Calculated density of states near the Fermi level and degree of spin polarisation near the Fermi level for crystals of three elements

The table below lists density of states near the Fermi level and degree of spin polarisation near the Fermi level for 15 crystals of three elements. All values are calculated, using rVV10 in VASP. I didn't relax the structures with the method used here. They had been relaxed with PBEsol beforehand.

\begin{tabular}{lrrr}
\hline
crystal & structure & DOS within 0.2 eV of the Fermi level (states/eV per atom) & degree of spin polarisation (\%) \\
\hline
Fe2CoNi & Heusler & 1.50 & 80.51 \\
MnAl2Ir & P4/mmm & 0.52 & 66.52 \\
MnAl2Co & P4/mmm & 0.65 & 62.22 \\
MnAlGe & P4/nmm & 0.49 & 55.67 \\
MnAl2Ni & P4/mmm & 0.55 & 47.53 \\
MnCoPd2 & C2/m & 1.00 & 44.23 \\
BaMnAu2 & P4/mmm & 0.64 & 42.32 \\
AlCo2Cu2 & Imm2 & 0.66 & 37.57 \\
ThCo2Si2 & I4/mmm & 0.71 & 34.80 \\
Mn2CdSi & P4/mmm & 0.54 & 34.03 \\
VGeSn & Fdd2 & 0.68 & 30.65 \\
TiCu2Au & P4/mmm & 0.76 & 23.96 \\
Ti3Cr2N5 & C2/m & 0.39 & 17.49 \\
MnCoNi2 & C2/m & 1.42 & 0.55 \\
MnFe2Co & Cmmm & 1.38 & 0.51 \\
\hline
\end{tabular}

- Fe2CoNi has the highest degree of spin polarisation near the Fermi level, at 80.51 %. MnFe2Co has the lowest, at 0.51 %.
- In this set, degree of spin polarisation near the Fermi level and density of states near the Fermi level look unrelated.
- Group the crystals by whether they contain aluminium. The 5 that do have a mean degree of spin polarisation near the Fermi level of 53.90 %. The others come to 30.91 %.